### Results for crystals of space group R-3m: band gaps

I computed the band gaps for 10 crystals of space group R-3m with B3LYP, using VASP, and collect the results in the following table. I took the crystal structures from earlier relaxations with PBEsol. Unlike the other columns, the mean atomic mass comes from the formula and not from any calculation.

| crystal | band gap (eV) | mean atomic mass (u) |
|---|---|---|
| RbBiSe2 | 2.120 | 113.10 |
| RbBiTe2 | 2.042 | 137.41 |
| InCuO2 | 2.134 | 52.59 |
| YCuO2 | 4.461 | 46.11 |
| GaCuO2 | 2.860 | 41.32 |
| NaYS2 | 3.679 | 44.00 |
| RbBiS2 | 2.486 | 89.64 |
| AlCuO2 | 3.956 | 30.63 |
| GeSnTe2 | 0.808 | 111.63 |
| Pb2TeS | 1.355 | 143.51 |

In most cases, the crystal with the larger band gap has the lower mean atomic mass. I note an exception in RbBiTe2 and GeSnTe2: RbBiTe2 has the larger band gap (2.042 eV, against 0.808 eV for GeSnTe2), while its mean atomic mass of 137.41 u is higher than the 111.63 u of GeSnTe2. The same happens for YCuO2 and GaCuO2. Of the two, YCuO2 has the larger band gap (4.461 eV, compared with 2.860 eV for GaCuO2), and still its mean atomic mass, 46.11 u, is higher than the 41.32 u I get for GaCuO2. Down the group, the band gap drops at every step: AlCuO2 3.956 eV, GaCuO2 2.860 eV, InCuO2 2.134 eV.